**Calculated density and elastic constant C11 of crystals with the fcc structure**

This table contains density and elastic constant C11 of 6 crystals with the fcc structure, computed at the PBE+SOC level with SIESTA 5.4.2.

```
crystal  density (g/cm³)  C11 (GPa)
Mn                   8.5        391
Pd                  11.6        193
Cu                   8.9        182
Cd                   8.4         71
Sc                   3.0         68
Mg                   1.8         49
```

Crystals with a higher elastic constant C11 mostly have a higher density as well. One exception is given by Mn and Pd, with values of elastic constant C11 of 391 GPa and 193 GPa and values of density of 8.5 g/cm³ and 11.6 g/cm³. Here the crystal with the higher elastic constant C11, Mn, has the lower density.